Electron affinity, ionisation energy and minimum direct gap for a set of films that contain selenium

We used VASP with PBE+D3(BJ) to calculate the electron affinity, ionisation energy and minimum direct gap of 16 films that contain selenium. The table shows the values. We took the structures from earlier relaxations with PBEsol.

```
crystal,crystal structure,film,electron affinity (eV),ionisation energy (eV),minimum direct gap (eV)
InAgSe2(100),P4/nmm,7.9 Å,4.481,4.640,0.352
TlCuSe2(110),I-42d,8.3 Å,4.682,4.881,0.199
ZnHg2Te2Se(100),Imm2,4.4 Å,3.797,5.051,1.253
GaCuSe2(110),I-42d,7.9 Å,3.998,5.123,1.125
Cd3Te2Se(100),I-4m2,9.0 Å,3.971,5.306,1.335
NaLiAl2Se4(110),C222_1,13.2 Å,3.016,5.461,2.445
ZnSe(10-10),wurtzite,13.8 Å,3.926,5.608,1.682
Cd5TeSeS3(11-20),R3m,8.5 Å,4.155,5.623,1.468
CdSe(110),zinc blende,10.8 Å,4.340,5.629,1.289
Sn2SeS3(110),Imm2,5.2 Å,4.578,5.675,1.273
ZnCd4Se3S2(100),Imm2,8.3 Å,4.158,5.811,1.652
Zn2SeS(11-20),R3m,3.9 Å,3.223,5.888,2.665
Zn3SeS2(11-20),P3m1,7.7 Å,3.558,5.889,2.331
ZnCd2SeS2(100),Imm2,8.1 Å,4.092,5.904,1.812
Zn3Hg2SeS4(11-20),R3m,7.9 Å,4.263,5.908,1.645
Zn3BeSeS3(11-20),P3m1,7.5 Å,3.187,5.950,2.763
```

Crystals with a higher ionisation energy mostly have a larger minimum direct gap as well. For Zn3Hg2SeS4(11-20) and NaLiAl2Se4(110) the order is not as expected. Zn3Hg2SeS4(11-20) has a higher ionisation energy (5.908 eV against 5.461 eV) and a smaller minimum direct gap (1.645 eV against 2.445 eV). Sn2SeS3(110) and ZnSe(10-10) likewise depart from the trend. Of the two, Sn2SeS3(110) has the higher ionisation energy (5.675 eV and 5.608 eV). The minimum direct gap of Sn2SeS3(110) (1.273 eV) is nonetheless smaller than that of ZnSe(10-10) (1.682 eV). The 8 crystals that contain zinc have a mean minimum direct gap of 1.975 eV. The others have a mean of 1.186 eV.